**Table of lattice parameter a, minimum direct gap and density for crystals of space group Fm-3m that contain chlorine**

The table below lists lattice parameter a, minimum direct gap and density for 12 crystals of space group Fm-3m that contain chlorine, calculated with PBE in Quantum ESPRESSO 7.5.

| crystal | a (Å) | minimum direct gap (eV) | density (g/cm³) |
|---|---|---|---|
| K2InAgCl6 | 10.49 | 0.94 | 2.951 |
| Na2TiCl6 | 9.74 | 2.04 | 2.201 |
| Na2YAuCl6 | 10.65 | 2.33 | 2.990 |
| Cs2YAuCl6 | 10.84 | 2.44 | 3.985 |
| Cs2AgBiCl6 | 10.95 | 2.78 | 4.026 |
| Rb2ZrCl6 | 10.46 | 3.64 | 2.759 |
| Cs2ZrCl6 | 10.76 | 3.71 | 3.038 |
| Na2LiScCl6 | 9.97 | 3.75 | 2.081 |
| K2LuAgCl6 | 10.58 | 3.88 | 3.215 |
| Na6CdCl8 | 11.41 | 4.09 | 2.389 |
| Li6ZnCl8 | 10.33 | 4.41 | 2.357 |
| Cs2LiLuCl6 | 10.52 | 5.39 | 3.763 |

The largest minimum direct gap in the table belongs to Cs2LiLuCl6 (5.39 eV), the smallest to K2InAgCl6 (0.94 eV). There is no clear link between lattice parameter a and minimum direct gap in this set.

The 3 crystals that contain lithium have a mean minimum direct gap of 4.52 eV, the others one of 2.87 eV. The lattice parameter a hardly separates K2InAgCl6 (10.49 Å) from Rb2ZrCl6 (10.46 Å), while the minimum direct gap does: 0.94 eV compared with 3.64 eV.